Below are calculated values of the lattice parameter a, longitudinal speed of sound and bulk modulus for 10 crystals of space group Pm-3m. The method is BEEF-vdW, and the program is VASP 6.6.1.

| crystal | a (Å) | longitudinal speed of sound (km/s) | bulk modulus (GPa) |
|---|---|---|---|
| TiCr3N4 | 4.19 | 8.8 | 233 |
| Ti4C3N | 4.31 | 10.2 | 257 |
| Ta3VC4 | 4.42 | 6.9 | 314 |
| Hf3CdN4 | 4.60 | 5.9 | 233 |
| Y3GaO | 4.72 | 5.1 | 84 |
| Y3AlO | 4.74 | 5.6 | 85 |
| Y3InO | 4.80 | 4.9 | 81 |
| Pt4SeS3 | 5.15 | 3.8 | 128 |
| Pt4Se3S | 5.28 | 3.7 | 119 |
| Ba3InO | 5.55 | 3.1 | 31 |

The table shows an inverse link. A larger lattice parameter a mostly comes with a lower longitudinal speed of sound. Ti4C3N does not fit the pattern when set beside TiCr3N4. Its lattice parameter a is larger (4.31 Å against 4.19 Å). Its longitudinal speed of sound is higher (10.2 km/s against 8.8 km/s).